### Computed maximum shift of a host atom and maximum gap near the Fermi level, hydrogen interstitials in crystals that contain germanium

This table holds maximum shift of a host atom and maximum gap near the Fermi level of 12 hydrogen interstitials in crystals that contain germanium, each computed with PBEsol using GPAW 26.7.0.

```
crystal     crystal structure                            defect  max. shift of a host atom (Å)  max. gap near the Fermi level (eV)
Si2Ge                    C2/m  H interstitial, cell of 37 atoms                           0.50                                0.21
Si13Ge3                    Cm  H interstitial, cell of 33 atoms                           0.53                                0.25
Si7Ge                      Pm  H interstitial, cell of 33 atoms                           0.49                                0.30
Si3Ge                      Cm  H interstitial, cell of 25 atoms                           0.46                                0.32
SiGe3Sn2N8                 Pm  H interstitial, cell of 29 atoms                           0.70                                1.11
SiGe4SnN8                  Pm  H interstitial, cell of 29 atoms                           0.84                                1.49
Si2GeN4                  Imma  H interstitial, cell of 29 atoms                           0.23                                1.79
GeO2                     Pbcn  H interstitial, cell of 25 atoms                           0.14                                1.83
Si5GeN8                  R-3m  H interstitial, cell of 29 atoms                           0.13                                1.96
MgGeN2                   R-3m  H interstitial, cell of 29 atoms                           0.28                                2.16
SiGeSnO6                   P1  H interstitial, cell of 28 atoms                           0.39                                2.54
Si3Ge3N8                   R3  H interstitial, cell of 29 atoms                           0.19                                2.88
```

The maximum gap near the Fermi level ranges from 0.21 eV for the H interstitial in Si2Ge to 2.88 eV for the H interstitial in Si3Ge3N8. As a rule, though not without exceptions, a crystal with a larger maximum gap near the Fermi level has a smaller maximum shift of a host atom. The comparison between the H interstitial in SiGe4SnN8 and the H interstitial in Si2Ge breaks the pattern. The maximum gap near the Fermi level is 1.49 eV for the H interstitial in SiGe4SnN8 and 0.21 eV for the H interstitial in Si2Ge, but the maximum shift of a host atom of the H interstitial in SiGe4SnN8, 0.84 Å, is larger than the 0.50 Å found for the H interstitial in Si2Ge. Crystals that contain nitrogen, 6 in all, show a mean maximum gap near the Fermi level of 1.90 eV. For the others the mean is 0.91 eV.